Computed Fermi velocity, formation energy and density of states near the Fermi level across crystals that contain ruthenium

For 16 crystals that contain ruthenium, the Fermi velocity, formation energy and density of states near the Fermi level were calculated with PBEsol using VASP, and the results are collected in the following table. No calculation is needed for the mean atomic mass, which is given by the formula.

```
crystal,structure,mean Fermi velocity (×10⁵ m/s),formation energy (eV/atom),mean atomic mass (u),DOS within 0.2 eV of the Fermi level (states/eV per atom)
LiGa2Ru,Heusler,7.2,-0.347,61.9,0.405
IrRu3,P-6m2,6.1,-0.030,123.9,0.753
PtRu2,Immm,5.1,0.005,132.4,0.778
RuPbP2,R3m,4.5,0.119,92.6,0.675
MgZrZnRu,F-43m,4.2,-0.206,70.5,0.667
MgZrInRu,P4mm,4.2,-0.310,82.9,0.516
Ta2Ru,I4/mmm,3.9,-0.271,154.3,0.874
ZnRuAs2,R3m,3.8,0.206,79.1,0.741
CdRuAs2,R3m,3.6,0.275,90.8,0.832
PtRu3,Immm,3.3,0.414,124.6,1.416
CuAgRu2,Pmmm,3.3,0.543,93.4,1.260
TaAlCoRu,Pmmm,3.2,-0.463,92.0,0.630
TiTaCuRu,P4mm,2.8,-0.246,98.4,0.600
CoAgRu,I4mm,2.8,0.354,89.3,1.137
CoNi2Ru,P3m1,2.5,0.115,69.3,1.347
AgPd2Ru,Heusler,2.2,0.394,105.4,1.050
```

The formation energy spans from -0.463 eV/atom for TaAlCoRu up to 0.543 eV/atom for CuAgRu2. A tendency can be seen for the formation energy to be higher in crystals whose density of states near the Fermi level is higher. Compared with RuPbP2, Ta2Ru has the higher density of states near the Fermi level (0.874 states/eV per atom against 0.675 states/eV per atom). Even so, its formation energy is lower: -0.271 eV/atom against 0.119 eV/atom. Taken on their own, the 3 crystals that contain silver give a mean formation energy of 0.430 eV/atom, against -0.057 eV/atom for the rest.